### Crystals of three elements and their calculated Poisson's ratio, longitudinal speed of sound, maximum zone-centre phonon frequency without LO shift and density

Calculations with PET-OMat-S, carried out in UPET, provide the Poisson's ratio, longitudinal speed of sound, maximum zone-centre phonon frequency without LO shift and density of the 12 crystals of three elements listed in the table below.

| crystal | structure | Poisson's ratio | longitudinal speed of sound (km/s) | max. phonon at Γ, no LO shift (cm⁻¹) | density (g/cm³) |
|---|---|---|---|---|---|
| Fe3SeO6 | R3 | 0.2084 | 5.300 | 641.62 | 5.03 |
| NbMoN2 | P6_3/mmc | 0.2242 | 8.610 | 633.28 | 8.52 |
| RbNbN2 | R-3m | 0.2325 | 6.212 | 617.77 | 5.72 |
| HfTi7N8 | P2/m | 0.2618 | 8.476 | 611.50 | 6.56 |
| TaVN | P4/nmm | 0.2914 | 6.188 | 556.33 | 11.58 |
| Hf5TaN6 | P2/m | 0.2973 | 5.586 | 530.89 | 13.94 |
| AlIn4P5 | R3m | 0.2718 | 5.030 | 423.56 | 4.22 |
| Al5RhW2 | P4/mmm | 0.3122 | 5.474 | 357.26 | 8.31 |
| Zn5HgS6 | P3m1 | 0.2960 | 4.747 | 332.43 | 4.69 |
| NaZrS2 | R3m | 0.2792 | 5.190 | 328.05 | 3.65 |
| MnNi6Pt | Fm-3m | 0.3016 | 5.480 | 282.09 | 10.64 |
| Mg14ZnIn | Amm2 | 0.2875 | 4.846 | 256.73 | 2.43 |

A tendency can be observed for the density to be higher in crystals whose longitudinal speed of sound is higher, though not without exceptions. The tendency does not hold for NbMoN2 and Hf5TaN6. The longitudinal speed of sound is 8.610 km/s for NbMoN2 and 5.586 km/s for Hf5TaN6, but the density of NbMoN2, 8.52 g/cm³, is lower than the 13.94 g/cm³ of Hf5TaN6. Another case of this kind concerns RbNbN2 and MnNi6Pt. Of the two, RbNbN2 has the higher longitudinal speed of sound, 6.212 km/s as opposed to 5.480 km/s, whereas its density is lower: 5.72 g/cm³ against 10.64 g/cm³ for MnNi6Pt. Although the longitudinal speed of sound of RbNbN2 (6.212 km/s) is close to that of TaVN (6.188 km/s), the two differ markedly in density, with 5.72 g/cm³ and 11.58 g/cm³. The highest density in the table belongs to Hf5TaN6, at 13.94 g/cm³, while the lowest is that of Mg14ZnIn, at 2.43 g/cm³. The 5 crystals that contain nitrogen have a mean density of 9.26 g/cm³, against 5.57 g/cm³ for the remaining crystals.